For this exercise we took 10 films with (110) faces and calculated their mean nearest-neighbour distance and minimum direct gap with r2SCAN, using VASP. The results are in the table.

| crystal | crystal structure | film | mean nearest-neighbour distance (Å) | minimum direct gap (eV) |
|---|---|---|---|---|
| Na3Sb(110) | Fm-3m | 10.7 Å | 3.0969 | 0.675 |
| Cs2PtBr6(110) | Fm-3m | 11.3 Å | 2.7675 | 1.581 |
| ZnTe(110) | zinc blende | 17.1 Å | 2.6216 | 2.053 |
| HgTe(110) | zinc blende | 11.5 Å | 2.8010 | 0.607 |
| HgS(110) | zinc blende | 16.7 Å | 2.5034 | 0.516 |
| InSb(110) | zinc blende | 9.2 Å | 2.8257 | 1.081 |
| GaP(110) | zinc blende | 9.6 Å | 2.3366 | 1.942 |
| MgO(110) | rock salt | 19.3 Å | 2.0644 | 2.746 |
| AlN(110) | zinc blende | 12.4 Å | 1.8532 | 3.570 |
| LiGaSe2(110) | I-42d | 4.2 Å | 2.4683 | 3.120 |

Looking down the mean nearest-neighbour distance column, we found the largest value for Na3Sb(110) (3.0969 Å) and the smallest for AlN(110) (1.8532 Å). When we sorted the crystals by mean nearest-neighbour distance, the minimum direct gap mostly went the other way: where the mean nearest-neighbour distance was larger, the minimum direct gap was usually smaller. Not all crystals followed this. Compared with HgS(110), InSb(110) had a larger mean nearest-neighbour distance, 2.8257 Å against 2.5034 Å, and still a larger minimum direct gap, 1.081 eV against 0.516 eV. With a mean nearest-neighbour distance of 2.5034 Å, HgS(110) was almost level with LiGaSe2(110) at 2.4683 Å. The minimum direct gap, however, was 0.516 eV for HgS(110) and 3.120 eV for LiGaSe2(110).